A computational survey of minimum optical phonon frequency, shear modulus and maximum zone-centre phonon frequency without LO shift in crystals that contain silicon

This table lists 17 crystals that contain silicon together with their minimum optical phonon frequency, shear modulus and maximum zone-centre phonon frequency without LO shift, each computed with PBEsol as implemented in the unnamed plane-wave code.

| crystal | structure | min. optical phonon at Γ (cm⁻¹) | shear modulus (GPa) | max. phonon at Γ, no LO shift (cm⁻¹) |
|---|---|---|---|---|
| WSi2 | I4/mmm | 262.26 | 200.78 | 451.29 |
| W4Si3Ge5 | Imm2 | 122.30 | 167.06 | 363.45 |
| TiNbSi4 | F222 | 183.14 | 129.51 | 428.90 |
| Ti3Ta3Si4 | Amm2 | 89.35 | 121.55 | 482.92 |
| SiGeSn2O8 | Cmmm | 119.60 | 116.60 | 801.02 |
| HfTiSi2Ge2 | F222 | 103.80 | 101.04 | 342.00 |
| Ni3PdSi4 | Pm | 134.13 | 82.76 | 423.42 |
| Ta2SiGe | Cmmm | −91.88 | 82.41 | 404.10 |
| CoNi3Si2Ge2 | Pm | 125.31 | 73.90 | 409.44 |
| CuSi2P3 | Imm2 | 88.19 | 56.29 | 516.25 |
| Si5Ge7Sn2 | Imm2 | 42.95 | 46.25 | 389.26 |
| LaPd2Si3 | P6/mmm | 41.91 | 37.90 | 356.88 |
| SiSn | wurtzite | 43.04 | 37.33 | 343.69 |
| Si3P4 | P31c | 77.51 | 34.10 | 523.10 |
| Si5Sn2Pb | Cmm2 | 31.54 | 33.58 | 415.07 |
| SiGeO4 | C222_1 | 58.99 | 30.14 | 1089.30 |
| Y2Si2S7 | C2/m | −157.27 | 21.81 | 526.77 |

Comparison of the maximum zone-centre phonon frequency without LO shift with the shear modulus reveals no consistent trend across these crystals.

The phonon frequencies are tabulated with imaginary values shown as negative numbers. Any such value indicates instability of the structure in its present form.